# Calculated minimum optical phonon frequency, maximum zone-centre phonon frequency without LO shift and volume per atom for crystals that contain titanium

10 crystals that contain titanium with their minimum optical phonon frequency, maximum zone-centre phonon frequency without LO shift and volume per atom, calculated with MACE-MPA-0 in MACE.

```
crystal     structure  min. optical phonon at Γ (cm⁻¹)  max. phonon at Γ, no LO shift (cm⁻¹)  volume per atom (Å³)
Ba2TiMoO6       Fm-3m                           −91.57                                   687                 13.71
ZrTi2NbO8       P-4m2                          −119.85                                   643                 10.85
Ti4AlGa3         Pmmm                           104.55                                   303                 15.78
ZrTiTa2Si4       Pmm2                           −52.66                                   378                 16.02
Ti2NbMoO8        C222                          −116.26                                   778                 12.98
HfTiSn2O6        I4mm                           −57.33                                   775                 14.52
TiGeO4          F-43m                           −73.66                                   934                 23.11
ScTi2AlO6      P4/mmm                          −394.50                                   881                 11.01
TiSi2O6          C222                           −53.32                                  1098                 15.93
Ba3HfTi2O9       Cmm2                            54.43                                   745                 13.93
```

Volume per atom is largest for TiGeO4 (23.11 Å³) and smallest for ZrTi2NbO8 (10.85 Å³). Where volume per atom is larger, minimum optical phonon frequency is mostly higher as well.

Against the trend, TiGeO4 has a larger volume per atom than Ba3HfTi2O9, 23.11 Å³ against 13.93 Å³, while its minimum optical phonon frequency of −73.66 cm⁻¹ is lower than the 54.43 cm⁻¹ of Ba3HfTi2O9. Volume per atom hardly separates ZrTi2NbO8 and ScTi2AlO6 (10.85 Å³, 11.01 Å³), but minimum optical phonon frequency does (−119.85 cm⁻¹, −394.50 cm⁻¹).

Negative values below are imaginary phonon frequencies and indicate that this form of the structure is not stable. Some of these crystals exist only on paper, and calculations of this kind cannot tell whether they can be made.